For 9 single layers, the band gap and effective hole mass were calculated with LDA, using CP2K, and the results are collected in the table.

| crystal | band gap (eV) | hole mass (mₑ) |
|---|---|---|
| TiGeO3 | 1.6 | 1.1 |
| SbI3 | 2.1 | 1.1 |
| BiClO | 2.5 | 0.7 |
| InI3 | 1.7 | 0.5 |
| ZrS3 | 1.0 | 0.4 |
| BiPTe2Se | 0.6 | 0.3 |
| In4TeSeS2 | 1.3 | 0.2 |
| Zr3Se2S4 | 0.6 | 0.2 |
| Ge4TeSe3 | 0.8 | 0.1 |

In most pairs of crystals, the one with the larger effective hole mass also has the larger band gap. The tendency does not hold for TiGeO3 compared with BiClO. With 1.1 mₑ its effective hole mass is larger than the 0.7 mₑ of BiClO, while its band gap of 1.6 eV is smaller than 2.5 eV. If only the 4 crystals that contain selenium are taken, the mean effective hole mass is 0.2 mₑ. For the crystals that remain it is 0.8 mₑ.